**Table of calculated minimum direct gap and surface energy: films with (010) faces**

Listed below are 12 films with (010) faces together with their minimum direct gap and surface energy. Each value comes from a calculation with PBE in VASP 6.6.1.

| crystal | crystal structure | film | minimum direct gap (eV) | surface energy (J/m²) |
|---|---|---|---|---|
| Zn2CdO3(010) | Imm2 | 15.3 Å | 0.597 | 0.8 |
| AlGa5As6(010) | Cm | 12.2 Å | 1.007 | 0.6 |
| CaF2(010) | Pmc2_1 | 4.2 Å | 6.022 | 0.5 |
| Ga5SbAs4(010) | Cm | 8.3 Å | 1.043 | 0.5 |
| ScInS3(010) | Cm | 5.7 Å | 1.278 | 0.4 |
| Mg2TeS(010) | Cm | 8.7 Å | 2.376 | 0.3 |
| GaCuTeSe(010) | Cc | 4.2 Å | 1.569 | 0.2 |
| AgBiS(010) | Pnma | 4.4 Å | 0.613 | 0.2 |
| CsPbBr3(010) | Pnma | 9.3 Å | 3.292 | 0.1 |
| Ge2Sb2Te5(010) | Cm | 12.2 Å | 0.589 | 0.1 |
| KCdCl3(010) | Pnma | 4.1 Å | 4.220 | 0.1 |
| B2AsN(010) | Cm | 5.6 Å | 1.265 | -0.2 |

At the upper end of the surface energy values is Zn2CdO3(010), with 0.8 J/m². At the lower end is B2AsN(010), with -0.2 J/m². Knowing the minimum direct gap of a crystal in this table says little about its surface energy. The minimum direct gap of ScInS3(010) (1.278 eV) is close to that of B2AsN(010) (1.265 eV), but the surface energy is clearly different, at 0.4 J/m² against -0.2 J/m².